In this section we compare 8 crystals that contain magnesium. With PET-OMat-S in UPET 0.3.1, we calculate their density, mean nearest-neighbour distance and isotopically pure lattice thermal conductivity at 300 K, which the table lists. The column for mean atomic mass needs no calculation, since the formula alone determines it.

| crystal | structure | mean atomic mass (u) | density (g/cm³) | mean nearest-neighbour distance (Å) | lattice thermal conductivity at 300 K, single isotopes (W/(m K)) |
|---|---|---|---|---|---|
| MgGa2Se4 | I-42m | 68.5 | 4.36 | 2.4836 | 8.9 |
| MgZn2O3 | I4/mmm | 33.8 | 5.60 | 2.1457 | 8.5 |
| Mg2SnO4 | Pbam | 33.0 | 4.76 | 2.0556 | 7.0 |
| SrMg2As2 | P-3m1 | 57.2 | 3.72 | 2.8040 | 5.9 |
| CaMg2As2 | P-3m1 | 47.7 | 3.33 | 2.7509 | 5.4 |
| SrMg2Sb2 | P-3m1 | 76.0 | 4.09 | 2.9993 | 5.3 |
| SrMg2Bi2 | P-3m1 | 110.8 | 5.60 | 3.0745 | 3.4 |
| MgPb2Se3 | P-3m1 | 112.6 | 6.95 | 2.9488 | 0.8 |

Crystals with a higher isotopically pure lattice thermal conductivity at 300 K tend to have a smaller mean nearest-neighbour distance. MgGa2Se4 does not follow this trend. Its isotopically pure lattice thermal conductivity at 300 K is higher than that of Mg2SnO4 (8.9 W/(m K) against 7.0 W/(m K)), but its mean nearest-neighbour distance is larger (2.4836 Å against 2.0556 Å). We see a steady fall of the isotopically pure lattice thermal conductivity at 300 K along SrMg2As2 5.9 W/(m K), SrMg2Sb2 5.3 W/(m K), SrMg2Bi2 3.4 W/(m K), where each step swaps one element for the next heavier member of its group. Of all the crystals here, MgGa2Se4 shows the highest isotopically pure lattice thermal conductivity at 300 K, at 8.9 W/(m K), while MgPb2Se3 shows the lowest isotopically pure lattice thermal conductivity at 300 K, at 0.8 W/(m K).